### Results for point defects in crystals that contain niobium: change in volume per atom and distance to the site's neighbours

We calculated the change in volume per atom and distance to the site's neighbours of 15 point defects in crystals that contain niobium with MACE-MPA-0, using MACE. The values are collected below.

```
crystal      crystal structure                      defect  change in volume (%)  mean distance to neighbours (Å)
ScHf2Nb                   Pmm2                    6.25% Na                 0.380                           3.1485
TaNbAl10                  P312                     2.5% Sn                 1.326                           2.8916
Nb                         bcc  Rh-doped, cell of 32 atoms                −0.987                           2.8339
Nb2AlC                P6_3/mmc  Mo-doped, cell of 32 atoms                −0.905                           2.1522
NbFeSb            half-Heusler  Se-doped, cell of 24 atoms                −1.457                           2.5270
NbCr2              cubic Laves  Zr-doped, cell of 24 atoms                 1.017                           2.9476
TaNb2Al12Mo               Pmmm                    4.17% Ge                −0.105                           2.8078
NbO                      Pm-3m                    16.7% Sb                 5.898                           2.3475
HfNb5N6                  P-6m2                     16.7% C                 1.190                           2.2205
Sr3NbAl2O9               P-3m1                    16.7% La                −0.299                           2.7442
Li3NbS4                  P-43m                    4.17% Ga                −1.449                           2.4000
Lu2NbVO8                   I-4  Zr-doped, cell of 24 atoms                −2.159                           2.2624
TiNbC2                    R-3m   N-doped, cell of 28 atoms                −0.372                           2.2264
NaLiNb2O6                   R3  Mo-doped, cell of 40 atoms                −0.396                           1.8421
YNbO4                     C2/c                     6.25% N                 0.769                           1.9240
```

NbO with 16.7% Sb has the largest change in volume per atom, at 5.898 %. Zr-doped Lu2NbVO8 has the smallest, at −2.159 %. The distance to the site's neighbours varies without a clear pattern when the crystals are ordered by change in volume per atom.